## Calculated defect formation energy and density of states near the Fermi level of point defects in crystals that contain carbon

For 13 point defects in crystals that contain carbon, the defect formation energy and density of states near the Fermi level given below were calculated with PBE using ABINIT.

| crystal | crystal structure | defect | defect formation energy (eV) | DOS within 0.4 eV of the Fermi level (states/eV per atom) |
|---|---|---|---|---|
| MoC | WC type | Mo vacancy, cell of 35 atoms | 5.488 | 0.317 |
| Mo3PC2 | R32 | Mo vacancy, cell of 23 atoms | 3.995 | 0.396 |
| Ta2NbC3 | P-3m1 | Nb vacancy, cell of 23 atoms | 4.238 | 0.283 |
| VWSi2C4 | P3m1 | C vacancy (next to 3 Si and 1 V), cell of 31 atoms | 1.954 | 0.478 |
| Si2GeC | Pmm2 | Ge vacancy, cell of 31 atoms | 0.247 | 0.186 |
| LiBC5 | Amm2 | N interstitial, cell of 29 atoms | 3.340 | 0.109 |
| ZrHfAl4C5 | R3m | Al vacancy (site 3 of 4), cell of 32 atoms | 6.054 | 0.270 |
| WSiC2 | P6_3mc | Si-on-C antisite (3-fold site), cell of 32 atoms | 2.631 | 0.407 |
| Si4GeC3 | P-43m | C vacancy, cell of 31 atoms | −0.864 | 0.046 |
| TaSiC2 | P3m1 | C vacancy (next to 4 Ta), cell of 31 atoms | 0.765 | 0.259 |
| Si7C | P-43m | C vacancy, cell of 31 atoms | 3.261 | 0.250 |
| TaNbC2 | R-3m | C vacancy, cell of 27 atoms | 0.271 | 0.365 |
| ZrHfCN | R3m | N vacancy, cell of 27 atoms | 2.888 | 0.238 |

Knowing the defect formation energy of one of these crystals gives little indication of its density of states near the Fermi level. The density of states near the Fermi level is highest for the C vacancy in VWSi2C4, with 0.478 states/eV per atom, and lowest for the C vacancy in Si4GeC3, with 0.046 states/eV per atom.

All defects are treated as neutral. Their energies are given for exchange of atoms with the pure elements.